For each of 8 crystals of space group Imm2 that contain arsenic, the workflow calculated the volume per atom and density with WC, using SIESTA 5.4.2. The results are collected in the following table.

```
crystal     volume per atom (Å³)  density (g/cm³)
Al3SbAs2                  25.309              3.9
Al3As2N                   18.036              3.8
GaIn2AsP2                 24.853              4.9
Ga3SbAsP                  24.115              5.0
Ga3In2As5                 25.388              5.3
GaIn2SbAs2                28.847              5.5
In3As2N                   23.652              5.9
Ga3As2N                   18.660              5.5
```

Of the crystals in the table, In3As2N has the highest density, at 5.9 g/cm³, and Al3As2N the lowest density, at 3.8 g/cm³. No clear connection between the volume per atom and the density can be seen in these results. Density is the ratio of the mean atomic mass to the volume per atom. For masses in u and volumes in Å³, this ratio times 1.6605 is the density in g/cm³. A similar volume per atom, 25.309 Å³ for Al3SbAs2 and 25.388 Å³ for Ga3In2As5, does not lead to a similar density here: the values are 3.9 g/cm³ and 5.3 g/cm³.